### Density of states near the Fermi level, maximum atomic spin moment and degree of spin polarisation near the Fermi level for a set of crystals of space group P4/mmm

The table below lists the density of states near the Fermi level, maximum atomic spin moment and degree of spin polarisation near the Fermi level of 9 crystals of space group P4/mmm, which we calculate with LDA (VWN) in FLEUR. Before these calculations, the crystal structures are relaxed with PBE. Unlike the other values, the mean atomic mass follows from the formula and requires no calculation.

| crystal | DOS within 0.2 eV of the Fermi level (states/eV per atom) | mean atomic mass (u) | max. spin moment of an atom (μB) | degree of spin polarisation (%) |
|---|---|---|---|---|
| ZrCrN2 | 0.39 | 42.81 | 2.542 | 21.80 |
| MnGa | 0.51 | 62.33 | 2.426 | 28.77 |
| In2CoNi | 0.69 | 86.82 | 0.680 | 21.96 |
| Fe3Pd2Pt | 0.70 | 95.91 | 2.909 | 54.11 |
| Mn2ZnAu | 0.73 | 93.06 | 3.535 | 47.73 |
| Fe3Co2Pt | 0.79 | 80.08 | 2.794 | 55.68 |
| Mn2ZnAg | 0.94 | 70.78 | 3.331 | 68.34 |
| NiSnPF | 1.14 | 56.84 | 0.650 | 77.65 |
| Ni3Pd | 1.83 | 70.62 | 0.709 | 76.69 |

Crystals with a higher degree of spin polarisation near the Fermi level tend to have a higher density of states near the Fermi level as well, though the relation is not strict. An exception is MnGa: its degree of spin polarisation near the Fermi level of 28.77 % is higher than that of In2CoNi (21.96 %), while its density of states near the Fermi level of 0.51 states/eV per atom is lower than that of In2CoNi (0.69 states/eV per atom). The degree of spin polarisation near the Fermi level ranges from 21.80 % for ZrCrN2 to 77.65 % for NiSnPF.